Below are the shear modulus and formation energy of 13 crystals of three elements. None of these values is measured: each was calculated with PBE+D3(BJ), using CP2K 2026.2.

| crystal | structure | shear modulus (GPa) | formation energy (eV/atom) |
|---|---|---|---|
| Cs3I2Br | C2/m | 7.79 | −1.92 |
| GaCuBr4 | P2/m | 11.26 | −0.81 |
| Li3SI | R3 | 14.08 | −1.43 |
| InTlTe5 | I-4 | 15.27 | −0.19 |
| LaZnCu | Imm2 | 17.28 | −0.24 |
| LiAgS | half-Heusler | 19.14 | −0.75 |
| LiAlS2 | R3m | 20.63 | −1.26 |
| LiMgSn | half-Heusler | 20.95 | −0.12 |
| BaSrPb6 | Fm-3m | 22.63 | −0.40 |
| Ba3PbO | Pm-3m | 27.14 | −1.45 |
| SiGeO4 | C222_1 | 27.99 | −2.10 |
| Zn3SeS2 | I-4m2 | 30.74 | −0.82 |
| Al2PN | Pmn2_1 | 59.44 | −0.81 |

No clear trend links the shear modulus to the formation energy in these results. The shear modulus hardly distinguishes LiAlS2 from LiMgSn, with 20.63 GPa against 20.95 GPa. The formation energy, by contrast, is −1.26 eV/atom for LiAlS2 and −0.12 eV/atom for LiMgSn. The highest shear modulus here is that of Al2PN, 59.44 GPa, and the lowest is found for Cs3I2Br, 7.79 GPa.